Calculated minimum optical phonon frequency and lattice parameter a of crystals of space group Pm-3m that contain oxygen

The table lists the minimum optical phonon frequency and lattice parameter a of 13 crystals of space group Pm-3m that contain oxygen, as calculated with PBEsol in VASP.

```
crystal  min. optical phonon at Γ (cm⁻¹)  a (Å)
Li3AuO                            156.15  3.906
NbO                               165.47  4.189
TaO                               114.46  4.194
Mg3ZnO4                           182.22  4.228
Sc4O                              213.26  4.490
Na3AuO                             81.73  4.548
Ca3GeO                             87.44  4.676
Y4O                               145.94  4.876
Sr3NiO4                          -296.18  4.960
Sr3ZnO4                          -258.49  4.981
K3AuO                              45.57  5.205
Ba3GeO4                          -356.34  5.376
Rb3AuO                             27.40  5.477
```

The highest minimum optical phonon frequency in the table is found for Sc4O (213.26 cm⁻¹), the lowest for Ba3GeO4 (-356.34 cm⁻¹). In most cases, the lattice parameter a is smaller where the minimum optical phonon frequency is higher. The tendency is not followed by Sc4O and Li3AuO. Although the minimum optical phonon frequency of Sc4O is higher (213.26 cm⁻¹ against 156.15 cm⁻¹), its lattice parameter a is larger than that of Li3AuO (4.490 Å against 3.906 Å). Imaginary phonon frequencies are listed in the table as negative values. Their presence shows that the structure is not stable in the given form.